Calculated density and band gap of crystals with the wurtzite structure

The table below lists the density and band gap of 11 crystals with the wurtzite structure, all of which were calculated with RPBE in Quantum ESPRESSO.

```
crystal  density (g/cm³)  band gap (eV)
WN                13.657          0.000
WC                12.677          0.000
WP                10.715          0.000
InN                6.547          0.000
GaN                5.791          1.705
ZnO                5.252          0.952
CdSe               5.102          0.587
ZnSe               4.910          1.218
MnSe               4.090          0.385
BN                 3.429          5.353
AlN                3.156          4.004
```

Crystals with a higher density tend to have a smaller band gap, although this is a general tendency and not a strict rule. When GaN and MnSe are compared, the tendency is reversed: GaN has the higher density, 5.791 g/cm³ against 4.090 g/cm³, yet its band gap is larger, 1.705 eV against 0.385 eV. When only one element is changed down a group, as in BN 5.353 eV, AlN 4.004 eV, GaN 1.705 eV, InN 0.000 eV, the band gap goes down at every step. A mean band gap of 0.000 eV is found for the 3 crystals that contain tungsten, against 1.775 eV for all the others.